# Densities of states near the Fermi level across crystals of two elements, as calculated

For 9 crystals of two elements, the densities of states near the Fermi level were calculated with PBEsol in FLEUR, and the table gathers the results. These calculations start from structures that had already been relaxed with r2SCAN. Unlike the other columns, the mean atomic mass comes straight from the formula rather than from the calculations.

| crystal | structure | DOS within 0.2 eV of the Fermi level (states/eV per atom) | mean atomic mass (u) |
|---|---|---|---|
| V3Ni2 | I4/mmm | 0.932 | 54 |
| Al5Ru | Pmmm | 0.398 | 39 |
| AlCu2 | Cmcm | 0.288 | 51 |
| LiZn3 | P6_3/mmc | 0.247 | 51 |
| AlRu7 | Fm-3m | 1.158 | 92 |
| PtW3 | Pm-3n | 0.911 | 187 |
| LaGa2 | I4_1/amd | 0.756 | 93 |
| TiS2 | P4_2/mnm | 0.124 | 37 |
| NiPd3 | C2/c | 1.683 | 94 |

Sorting the table by density of states near the Fermi level reveals a broad trend: crystals with a higher density of states near the Fermi level mostly have a higher mean atomic mass too. One pair that goes against it is V3Ni2 and LaGa2. Although V3Ni2 has the higher density of states near the Fermi level, 0.932 states/eV per atom compared with 0.756 states/eV per atom, its mean atomic mass of 54 u is lower than the 93 u of LaGa2. Of all the crystals listed, NiPd3 has the highest density of states near the Fermi level (1.683 states/eV per atom) and TiS2 the lowest density of states near the Fermi level (0.124 states/eV per atom).